Calculations with r2SCAN in the unnamed code were carried out for 9 crystals of space group P-4m2, and the resulting volume per atom, maximum zone-centre phonon frequency without LO shift, minimum direct gap and minimum optical phonon frequency are collected below.

| crystal | volume per atom (Å³) | max. phonon at Γ, no LO shift (cm⁻¹) | minimum direct gap (eV) | min. optical phonon at Γ (cm⁻¹) |
|---|---|---|---|---|
| Al2O3 | 10.143 | 822 | 0.995 | -273.69 |
| LuTaO4 | 11.130 | 675 | 3.158 | -166.18 |
| YTaO4 | 11.390 | 677 | 3.312 | -179.80 |
| Zn3CdO4 | 12.787 | 539 | 0.657 | 64.32 |
| GaBP2 | 15.665 | 682 | 0.991 | 180.00 |
| Ca2CdSe2F2 | 19.958 | 336 | 2.537 | 60.63 |
| Sr2CdSe2F2 | 22.287 | 306 | 2.446 | 61.02 |
| CdZnS2 | 22.313 | 308 | 1.927 | 70.12 |
| CdHgTeS | 30.294 | 246 | 0.150 | 11.88 |

The largest volume per atom in the table is found for CdHgTeS (30.294 Å³), the smallest for Al2O3 (10.143 Å³). The volume per atom and the maximum zone-centre phonon frequency without LO shift tend to move in opposite directions, a larger volume per atom usually being accompanied by a lower maximum zone-centre phonon frequency without LO shift. The tendency does not hold for GaBP2 compared with LuTaO4. With volume per atom values of 15.665 Å³ and 11.130 Å³, their maximum zone-centre phonon frequencies without LO shift are 682 cm⁻¹ and 675 cm⁻¹, so the maximum zone-centre phonon frequency without LO shift of GaBP2 is higher. Averaged over the 4 crystals that contain oxygen, the volume per atom is 11.363 Å³. For the remaining crystals the average is 22.103 Å³.

Negative entries in the phonon frequency table stand for imaginary frequencies, which indicate that the structure is not stable in the form given. It should be kept in mind that some of these crystals are known only from calculations. Whether all of them can be made is not shown here.